# The formation energy, density and mean nearest-neighbour distance of crystals of space group P-4m2 that contain antimony

The table below lists the formation energy, density and mean nearest-neighbour distance of 9 crystals of space group P-4m2 that contain antimony, calculated with r2SCAN in VASP 6.6.1. Unlike the other columns, the mean atomic mass is not calculated but is determined by the formula alone.

```json
[
  {"crystal": "Mg2Cu2SnSb", "mean atomic mass (u)": 69, "formation energy (eV/atom)": -0.2678, "density (g/cm³)": 5.9, "mean nearest-neighbour distance (Å)": 2.6720},
  {"crystal": "KIn3Sb2Te2", "mean atomic mass (u)": 110, "formation energy (eV/atom)": -0.4993, "density (g/cm³)": 4.6, "mean nearest-neighbour distance (Å)": 2.9062},
  {"crystal": "La2InAgSb4", "mean atomic mass (u)": 123, "formation energy (eV/atom)": -0.7628, "density (g/cm³)": 7.3, "mean nearest-neighbour distance (Å)": 3.1512},
  {"crystal": "In3AgSb2Te2", "mean atomic mass (u)": 119, "formation energy (eV/atom)": -0.3028, "density (g/cm³)": 5.7, "mean nearest-neighbour distance (Å)": 2.8128},
  {"crystal": "B2SbN", "mean atomic mass (u)": 39, "formation energy (eV/atom)": 0.6518, "density (g/cm³)": 5.4, "mean nearest-neighbour distance (Å)": 1.8725},
  {"crystal": "In3CuSb2S2", "mean atomic mass (u)": 89, "formation energy (eV/atom)": -0.3508, "density (g/cm³)": 5.4, "mean nearest-neighbour distance (Å)": 2.5874},
  {"crystal": "In3AuSb2Te2", "mean atomic mass (u)": 130, "formation energy (eV/atom)": -0.2664, "density (g/cm³)": 6.3, "mean nearest-neighbour distance (Å)": 2.7955},
  {"crystal": "In3CuSb2Te2", "mean atomic mass (u)": 113, "formation energy (eV/atom)": -0.2964, "density (g/cm³)": 5.7, "mean nearest-neighbour distance (Å)": 2.7410},
  {"crystal": "BSbN2", "mean atomic mass (u)": 40, "formation energy (eV/atom)": 0.3710, "density (g/cm³)": 6.4, "mean nearest-neighbour distance (Å)": 1.7881}
]
```

As a general tendency, rather than a rule, the crystals with a higher formation energy are those with a smaller mean nearest-neighbour distance. In3AuSb2Te2 departs from this tendency: its formation energy is higher than that of In3CuSb2S2 (-0.2664 eV/atom against -0.3508 eV/atom), yet its mean nearest-neighbour distance is larger (2.7955 Å against 2.5874 Å). Among these crystals, the formation energy is highest for B2SbN (0.6518 eV/atom) and lowest for La2InAgSb4 (-0.7628 eV/atom).